For 15 crystals of space group R3, elastic constant C13, Young's modulus and elastic constant C33 were calculated with MACE-MPA-0 in MACE 0.3.16. The table sums up what came out.

\begin{tabular}{lrrr}
\hline
crystal & C13 (GPa) & Young's modulus (GPa) & C33 (GPa) \\
\hline
Li2TaOsS6 & 37.23 & 44 & 81.50 \\
Al2In2S3O3 & 36.06 & 54 & 113.53 \\
CsNiP3O9 & 19.73 & 74 & 100.63 \\
Ni2CuTeO6 & 109.97 & 97 & 264.97 \\
LiSn2SbO6 & 41.42 & 105 & 137.16 \\
Zn3TeO6 & 86.38 & 106 & 196.09 \\
TiAlRuBiO6 & 132.59 & 114 & 194.16 \\
Ca2TiGeO6 & 67.38 & 153 & 209.03 \\
Zr3Si3N8 & 76.07 & 168 & 260.69 \\
Ni3RuSi3Ge & 143.66 & 178 & 265.49 \\
ScGaO3 & 66.04 & 185 & 216.04 \\
YAlO3 & 73.17 & 187 & 258.17 \\
Lu4ScAl2GaO12 & 113.48 & 211 & 252.57 \\
TaCr3Si4 & 129.98 & 225 & 354.79 \\
Cr3FeSi4 & 98.25 & 263 & 269.42 \\
\hline
\end{tabular}

Ni3RuSi3Ge comes out on top for elastic constant C13 with 143.66 GPa, while CsNiP3O9 sits at the bottom with 19.73 GPa. In most cases a higher elastic constant C33 goes along with a higher elastic constant C13. Zr3Si3N8 goes against this: its elastic constant C33 is higher than that of TiAlRuBiO6 (260.69 GPa against 194.16 GPa), yet its elastic constant C13 is lower (76.07 GPa against 132.59 GPa). The 4 crystals that contain silicon have a mean elastic constant C13 of 111.99 GPa, against 71.22 GPa for the rest. Close elastic constant C33 values do not guarantee close elastic constant C13 values. Zr3Si3N8 and Ni3RuSi3Ge sit at 260.69 GPa and 265.49 GPa for elastic constant C33, but at 76.07 GPa and 143.66 GPa for elastic constant C13. Calculations like these do not tell us whether every one of these crystals can actually be made, and some exist only on paper.